We calculated the volumes per atom of 9 crystals that contain gallium with PET-OMat-S in UPET 0.3.1, and the table collects the results. Unlike the other columns, the mean atomic mass comes directly from the formula, not from the calculations.

| crystal | mean atomic mass (u) | volume per atom (Å³) |
|---|---|---|
| AlGaO3 (R-3) | 28.9 | 9.4 |
| Al3Ga5N8 (Cm) | 33.9 | 11.3 |
| LaGaO3 (R-3c) | 51.3 | 12.2 |
| AlGaInN3 (Cm) | 42.3 | 12.7 |
| GaPd2 (Pnma) | 94.2 | 15.0 |
| Gd2GaAu2P (P-6m2) | 134.9 | 21.6 |
| AlGa2In3P6 (P31m) | 58.1 | 23.6 |
| AlGa4As5 (Imm2) | 68.0 | 23.8 |
| Ga7Sb6As (R3m) | 92.4 | 29.1 |

Crystals with a higher mean atomic mass mostly have a larger volume per atom as well. For GaPd2 and AlGa2In3P6, the mean atomic mass is 94.2 u and 58.1 u, and the volume per atom is 15.0 Å³ and 23.6 Å³. Here the crystal with the higher mean atomic mass has the smaller volume per atom, against the tendency. Gd2GaAu2P and AlGa4As5 also do not follow the rule. Judged by mean atomic mass, Gd2GaAu2P ranks above AlGa4As5 (134.9 u against 68.0 u), whereas its volume per atom is smaller than that of AlGa4As5, at 21.6 Å³ compared with 23.8 Å³.